Crystals that contain ruthenium: density of states near the Fermi level, formation energy and mean nearest-neighbour distance

The table below lists the density of states near the Fermi level, formation energy and mean nearest-neighbour distance of 14 crystals that contain ruthenium, all calculated with LDA in GPAW 26.7.0.

| crystal | structure | DOS within 0.2 eV of the Fermi level (states/eV per atom) | formation energy (eV/atom) | mean nearest-neighbour distance (Å) |
|---|---|---|---|---|
| CoNiRuSi6 | Imm2 | 0.3 | -0.4864 | 2.3068 |
| RuMoGe | P-6m2 | 0.4 | -0.1940 | 2.5332 |
| Al2NiRu | Heusler | 0.4 | -0.6845 | 2.5095 |
| Al3CoNiRu | P4mm | 0.4 | -0.6694 | 2.4726 |
| Al7Ru | Cmmm | 0.5 | -0.1722 | 2.7074 |
| TiTaRuW | F-43m | 0.5 | -0.1370 | 2.6849 |
| Al2CoRu | P4/mmm | 0.6 | -0.6349 | 2.4849 |
| ZrRu2MoN2 | P4mm | 0.8 | -0.0267 | 2.0396 |
| Al2CoRu | P2_1 | 0.8 | -0.4529 | 2.3866 |
| TaNb2Ru2W | P4mm | 0.8 | -0.1905 | 2.7028 |
| CoRuSi | half-Heusler | 1.1 | -0.0686 | 2.3378 |
| TiTaAlRu | P4mm | 1.1 | -0.3216 | 2.6634 |
| AlAgRhRu | F-43m | 1.1 | -0.0434 | 2.6247 |
| RuS2 | CdI2 type | 1.2 | -0.3953 | 2.3346 |

The mean nearest-neighbour distance spans from 2.0396 Å for ZrRu2MoN2 to 2.7074 Å for Al7Ru. We see no clear link between the mean nearest-neighbour distance and the formation energy among these crystals. CoRuSi (2.3378 Å) and RuS2 (2.3346 Å) match closely in mean nearest-neighbour distance. In formation energy they are clearly apart, with -0.0686 eV/atom and -0.3953 eV/atom.